Density and mean nearest-neighbour distance of crystals of three elements: calculated values

The following table presents the density and mean nearest-neighbour distance of 8 crystals of three elements, as calculated with HSE12s using the unnamed code. The mean atomic mass follows from the formula of each compound and is included for reference, not as a calculated result.

| crystal | mean atomic mass (u) | density (g/cm³) | mean nearest-neighbour distance (Å) |
|---|---|---|---|
| TaWMo4 (Cmmm) | 125 | 13.1 | 2.72 |
| TaNbGe (I4/mmm) | 115 | 11.2 | 2.66 |
| VNi4Mo (Pmmn) | 64 | 9.3 | 2.49 |
| V3WSi2 (Fmm2) | 65 | 8.2 | 2.46 |
| Ta7NbN8 (P-6m2) | 92 | 14.7 | 2.19 |
| TaMo3N4 (P-3m1) | 66 | 11.0 | 2.14 |
| TiSn3O8 (Immm) | 44 | 6.5 | 1.99 |
| VWB4 (Pmma) | 46 | 9.5 | 1.92 |

A larger mean nearest-neighbour distance is, for the most part, accompanied by a higher mean atomic mass. VNi4Mo and Ta7NbN8 do not follow the tendency. The mean nearest-neighbour distance is 2.49 Å for VNi4Mo and 2.19 Å for Ta7NbN8, so larger for VNi4Mo, while the mean atomic mass of VNi4Mo (64 u) is lower than that of Ta7NbN8 (92 u).